**Crystals that contain copper: volume per atom and density**

The table lists 7 crystals that contain copper with their volume per atom and density. All values were calculated with BLYP in VASP.

```
crystal,structure,volume per atom (Å³),density (g/cm³)
CuPt,R-3m,14.93,14.4
Ti3Cu2W,P4/mmm,15.82,8.0
Al2CuRh,P4mm,14.77,6.2
ZrCuN2,P3m1,12.67,6.0
Al3Cu,I4/mmm,15.93,3.8
Al4Cu,R-3m,16.29,3.5
CuBC4N4,P-43m,16.46,1.8
```

On the whole, a crystal with a higher density has a smaller volume per atom. This is a tendency, not a law. CuPt and ZrCuN2 break the pattern. With 14.4 g/cm³ against 6.0 g/cm³, CuPt has the higher density. Its volume per atom of 14.93 Å³ is larger than the 12.67 Å³ of ZrCuN2. Why is CuPt denser than ZrCuN2, despite more room per atom? Its mean atomic mass is 129 u, against 46 u. The heavier atoms outweigh the extra volume. Density is simply mass per atom divided by volume per atom. The largest volume per atom belongs to CuBC4N4, with 16.46 Å³. The smallest volume per atom belongs to ZrCuN2, with 12.67 Å³.